Below you'll find 8 crystals that contain scandium with their mean nearest-neighbour distance and minimum optical phonon frequency. These are calculated values. The method was SevenNet-0, run in SevenNet 0.13.0.

<table>
<tr><th>crystal</th><th>mean nearest-neighbour distance (Å)</th><th>min. optical phonon at Γ (cm⁻¹)</th></tr>
<tr><td>Y2ScBiO6 (R3)</td><td>2.1954</td><td>98.33</td></tr>
<tr><td>ScGaCdC2 (P-4m2)</td><td>2.3026</td><td>86.68</td></tr>
<tr><td>ScAuO3 (C2/c)</td><td>2.0414</td><td>84.07</td></tr>
<tr><td>LuScO3 (P2/m)</td><td>2.1294</td><td>75.23</td></tr>
<tr><td>Sc2P3H3O9 (P6_3/m)</td><td>1.5499</td><td>72.85</td></tr>
<tr><td>ScGaInAs3 (P3m1)</td><td>2.5728</td><td>42.94</td></tr>
<tr><td>Sr2ScBiO6 (P4/mmm)</td><td>2.2275</td><td>-88.99</td></tr>
<tr><td>CaSc2HfO6 (P4/mmm)</td><td>2.1365</td><td>-277.91</td></tr>
</table>

The minimum optical phonon frequency ranges from -277.91 cm⁻¹ for CaSc2HfO6 to 98.33 cm⁻¹ for Y2ScBiO6. I see no clear relation between minimum optical phonon frequency and mean nearest-neighbour distance in this table.

Please read the negative entries in the phonon table as imaginary frequencies. Each of them shows that the structure is not stable in this form.